### Point defects in crystals that contain oxygen: substitution energy and maximum gap near the Fermi level

The following 9 point defects in crystals that contain oxygen were calculated with r2SCAN, using VASP 6.6.1. For each crystal the table shows the substitution energy and maximum gap near the Fermi level.

```
crystal    crystal structure                      defect  substitution energy (eV)  max. gap near the Fermi level (eV)
KNbO3                   Amm2  Ta-doped, cell of 40 atoms                    -0.587                                2.48
BaTiO3                  Amm2  Ag-doped, cell of 40 atoms                    11.333                                1.91
Ba2ZrHfO6             P4/mmm  Sn-doped, cell of 40 atoms                     6.051                                3.88
Ag2CO3                P2_1/m  Ge-doped, cell of 36 atoms                     0.127                                0.56
InBiO3                   R3c  Ga-doped, cell of 40 atoms                    -0.314                                3.46
Ba2ZnWO6               Fm-3m   V-doped, cell of 40 atoms                     2.193                                2.35
SrSc2O4                 Cmcm   Y-doped, cell of 42 atoms                    -0.465                                3.20
TiZn2O4               P4_322  Bi-doped, cell of 28 atoms                     8.001                                1.05
SiO2                  P3_221  Pd-doped, cell of 54 atoms                    11.776                                3.87
```

The maximum gap near the Fermi level ranges from 0.56 eV for Ge-doped Ag2CO3 to 3.88 eV for Sn-doped Ba2ZrHfO6. For this set of crystals, the substitution energy does not follow the maximum gap near the Fermi level in any obvious way. Compare Sn-doped Ba2ZrHfO6 and Pd-doped SiO2. Their maximum gaps near the Fermi level are almost equal, 3.88 eV and 3.87 eV, while the substitution energy is 6.051 eV for Sn-doped Ba2ZrHfO6 and 11.776 eV for Pd-doped SiO2. The defect energies given here are for neutral defects, with atoms exchanged with the pure elements.